For 16 crystals of space group I4mm, the table shows the volume per atom and minimum direct gap. These were obtained from PBEsol calculations in VASP.

```json
[
  {"crystal": "Mg2ZnSnO4", "volume per atom (Å³)": 11.623, "minimum direct gap (eV)": 2.256},
  {"crystal": "BaBiBrO2", "volume per atom (Å³)": 22.255, "minimum direct gap (eV)": 2.273},
  {"crystal": "Ba3HfGeO7", "volume per atom (Å³)": 14.555, "minimum direct gap (eV)": 2.814},
  {"crystal": "LaScPbO4", "volume per atom (Å³)": 14.548, "minimum direct gap (eV)": 2.068},
  {"crystal": "Li2TlCuO2", "volume per atom (Å³)": 12.355, "minimum direct gap (eV)": 0.911},
  {"crystal": "MgSnPbS3", "volume per atom (Å³)": 22.904, "minimum direct gap (eV)": 0.482},
  {"crystal": "Sc3GaInN5", "volume per atom (Å³)": 11.225, "minimum direct gap (eV)": 0.398},
  {"crystal": "ZrTiSn2O6", "volume per atom (Å³)": 13.437, "minimum direct gap (eV)": 2.224},
  {"crystal": "Sr3HfTiO7", "volume per atom (Å³)": 13.672, "minimum direct gap (eV)": 2.099},
  {"crystal": "Ba3HfTiO7", "volume per atom (Å³)": 14.749, "minimum direct gap (eV)": 1.963},
  {"crystal": "NaLi2CuO2", "volume per atom (Å³)": 11.576, "minimum direct gap (eV)": 2.795},
  {"crystal": "Mg5TeSe2S2", "volume per atom (Å³)": 20.393, "minimum direct gap (eV)": 1.772},
  {"crystal": "Ca3HfTiO7", "volume per atom (Å³)": 12.864, "minimum direct gap (eV)": 2.004},
  {"crystal": "Ca3HfGeO7", "volume per atom (Å³)": 12.578, "minimum direct gap (eV)": 3.339},
  {"crystal": "LaYMgO4", "volume per atom (Å³)": 12.572, "minimum direct gap (eV)": 2.802},
  {"crystal": "LaScCdO4", "volume per atom (Å³)": 14.195, "minimum direct gap (eV)": 1.699}
]
```

Knowing the minimum direct gap of a crystal here says little about its volume per atom. Of all crystals in the table, Ca3HfGeO7 has the largest minimum direct gap, at 3.339 eV. The smallest minimum direct gap belongs to Sc3GaInN5, at 0.398 eV. For Mg2ZnSnO4 and BaBiBrO2, the minimum direct gap is nearly the same, 2.256 eV against 2.273 eV. The volume per atom differs clearly, 11.623 Å³ against 22.255 Å³. Along Ca3HfTiO7 2.004 eV, Sr3HfTiO7 2.099 eV, Ba3HfTiO7 1.963 eV, one element is replaced by the next one down its group. The minimum direct gap follows no steady direction.